Listed here are band gap and volume per atom for 12 crystals of space group Pbcn. They were obtained from calculations with the unnamed plane-wave code at the r2SCAN level. Unlike the other columns, the mean atomic mass is obtained from the formula and not computed.

| crystal | mean atomic mass (u) | band gap (eV) | volume per atom (Å³) |
|---|---|---|---|
| SiO2 | 20.0 | 6.75 | 7.65 |
| Y2O3 | 45.2 | 4.89 | 14.09 |
| LaSbO4 | 54.1 | 3.85 | 15.10 |
| ZnS2O5 | 26.2 | 3.84 | 12.48 |
| BiPO4 | 50.7 | 3.82 | 12.24 |
| ZnSe2O5 | 37.9 | 3.51 | 13.43 |
| TaBiO4 | 75.7 | 3.33 | 14.22 |
| Ga2O3 | 37.5 | 3.25 | 9.38 |
| BiVO4 | 54.0 | 2.79 | 13.31 |
| WO3 | 58.0 | 1.90 | 13.46 |
| PbO2 | 79.7 | 0.00 | 13.70 |
| Mo2C | 68.0 | 0.00 | 12.41 |

ZnS2O5 (band gap 3.84 eV) and BiPO4 (band gap 3.82 eV) are nearly matched in band gap. Their mean atomic masses, 26.2 u and 50.7 u, are not. The band gap and the mean atomic mass broadly move in opposite directions: a larger band gap usually comes with a lower mean atomic mass. LaSbO4 and Ga2O3 do not follow this tendency. LaSbO4 has the larger band gap (3.85 eV against 3.25 eV), but its mean atomic mass (54.1 u) is higher than that of Ga2O3 (37.5 u).